## Calculated values of heat capacity at 300 K, density, Young's modulus and linear thermal expansion coefficient at 300 K across crystals that contain barium

We report the heat capacity at 300 K, density, Young's modulus and linear thermal expansion coefficient at 300 K of 8 crystals that contain barium. Every value results from a calculation with PET-OMAD-S in UPET 0.3.1.

```
crystal              structure  isobaric heat capacity at 300 K (J/(K·mol of atoms))  density (g/cm³)  Young's modulus (GPa)  linear thermal expansion at 300 K (×10⁻⁶/K)
BaAl4                     Fmmm                                                  23.6             3.55                  66.74                                        16.14
Ba2HfTiO6                Fm-3m                                                  21.1             7.40                 256.75                                         9.43
Ba3PbF8                  Pm-3m                                                  24.2             5.65                  50.76                                        20.70
BaTaO3        cubic perovskite                                                  20.5             8.99                 244.73                                         5.58
BaFe2As2                I4/mmm                                                  23.7             7.00                 102.08                                        16.19
BaSr3O4                  Pm-3m                                                  23.5             5.36                 125.63                                        15.41
Ba2AlGaSi2H2                Cm                                                  19.1             4.42                  87.81                                        15.11
BaLi                 CsCl type                                                  24.2             2.95                  15.53                                        13.84
```

A higher Young's modulus mostly goes with a lower heat capacity at 300 K in this set. Compared with Ba2AlGaSi2H2, Ba2HfTiO6 has a higher Young's modulus (256.75 GPa against 87.81 GPa), yet a higher heat capacity at 300 K (21.1 J/(K·mol of atoms) against 19.1 J/(K·mol of atoms)), contrary to the trend.